# Debye temperature, elastic constant C44 and mean nearest-neighbour distance for crystals that contain oxygen

We calculated the Debye temperature, elastic constant C44 and mean nearest-neighbour distance of 7 crystals that contain oxygen with SevenNet-l3i5, using SevenNet 0.13.0. The values are collected below.

```
crystal                    elastic Debye temperature (K)  C44 (GPa)  mean nearest-neighbour distance (Å)
CdO (zinc blende)                                  233.6         34                               2.2326
CuO (P4_2/mmc)                                     293.6         11                               1.9546
TiPbSeO2 (P4/mmm)                                  342.5         22                               2.2883
CaTaNO2 (P4mm)                                     362.7         38                               2.0534
Zn5CoO6 (P3m1)                                     375.2         32                               2.0032
W2SiGeO8 (I-4)                                     448.5         62                               1.8142
SrHfO3 (cubic perovskite)                          495.7         79                               2.2418
```

There is a general tendency for the elastic constant C44 to be higher in crystals where the Debye temperature is higher. TiPbSeO2 and CdO break the pattern. TiPbSeO2 has the higher Debye temperature, 342.5 K to 233.6 K, but its elastic constant C44 is lower, 22 GPa to 34 GPa. SrHfO3 has the highest elastic constant C44, at 79 GPa. CuO has the lowest, at 11 GPa.